## Change in volume per atom and maximum gap near the Fermi level of point defects in crystals that contain yttrium

For 13 point defects in crystals that contain yttrium, the change in volume per atom and maximum gap near the Fermi level were calculated at the PBEsol level in VASP 6.6.1. The results are tabulated below.

\begin{tabular}{lrrrr}
\hline
crystal & crystal structure & defect & change in volume (\%) & max. gap near the Fermi level (eV) \\
\hline
YScAl2N4 & C2 & Mg-doped, cell of 32 atoms & -0.77 & 1.1 \\
YAl2GaN4 & P-42m & Pb-doped, cell of 32 atoms & 3.78 & 0.8 \\
Y2ScInN4 & R-3m & Hf-doped, cell of 32 atoms & -0.30 & 0.7 \\
Y2Si2O7 & P2\_1/c & 25\% Zr & -1.49 & 4.5 \\
YN & rock salt & Ti-doped, cell of 32 atoms & -2.31 & 0.2 \\
LaYAl2O6 & R32 & Si-doped, cell of 40 atoms & -0.83 & 4.4 \\
RbYSO & Pmm2 & Se-doped, cell of 32 atoms & 0.82 & 1.3 \\
YInN2 & Cmmm & 6.25\% C & 0.69 & 0.8 \\
Y2Sc5InN8 & C222 & 20\% Ti & -2.51 & 0.3 \\
YTaO4 & P2/c & 12.5\% N & 0.93 & 2.5 \\
YSc2InN4 & P2/m & 12.5\% O & -0.44 & 0.9 \\
Y2Sc2AlN5 & R3m & Ca-doped, cell of 30 atoms & -0.08 & 0.2 \\
YSc3Al2N6 & Cm & 16.7\% C & 3.04 & 1.6 \\
\hline
\end{tabular}

Across these crystals, the change in volume per atom gave no useful indication of the maximum gap near the Fermi level. Of the entries, 5 contain aluminium. Their mean change in volume per atom was 1.03 %, against -0.58 % for the others.